The table below lists the formation energy, volume per atom and bulk modulus of 16 crystals of space group Cm, calculated with PET-MAD-S 1.6 in UPET.

```
crystal         formation energy (eV/atom)  volume per atom (Å³)  bulk modulus (GPa)
Ta2Nb2AsP3                         −0.9737                 16.25                 169
Cs2Rb2Se3S3                        −1.0004                 34.55                  15
Al3Ga3BiSb3As2                     −0.2873                 27.31                  54
Si4Ge4PbC                           0.2700                 20.16                  83
Ge4Te3Se                           −0.0628                 26.97                  31
Ge4TeSe2S5                         −0.1747                 21.47                  52
SiGe8Sn                             0.0229                 23.74                  61
Si7Ge2Sn3C2                         0.3309                 19.89                  82
Ta5NbN6                            −1.2990                 11.48                 273
HfW2MoSi5                          −0.2223                 14.56                 195
ScAl4InN6                          −1.4266                 11.73                 181
Ge2Pb3C                             0.7248                 27.29                  52
Cd10TeSe8S                         −0.7447                 29.05                  47
AlGa5Sb3P3                         −0.3416                 24.27                  62
Ta4NbMoC6                          −0.5977                 11.03                 257
ScIn5N6                            −0.4145                 15.41                 136
```

As a general tendency, a larger volume per atom goes with a lower bulk modulus in this table. Compare Al3Ga3BiSb3As2 with Ge4Te3Se. The volume per atom of Al3Ga3BiSb3As2 is larger (27.31 Å³ against 26.97 Å³), yet its bulk modulus (54 GPa) is higher than that of Ge4Te3Se (31 GPa). At the top of the bulk modulus range sits Ta5NbN6 with 273 GPa. At the bottom is Cs2Rb2Se3S3 with 15 GPa. Splitting the table, the 3 crystals that contain niobium average 233 GPa in bulk modulus, while the remaining ones average 81 GPa.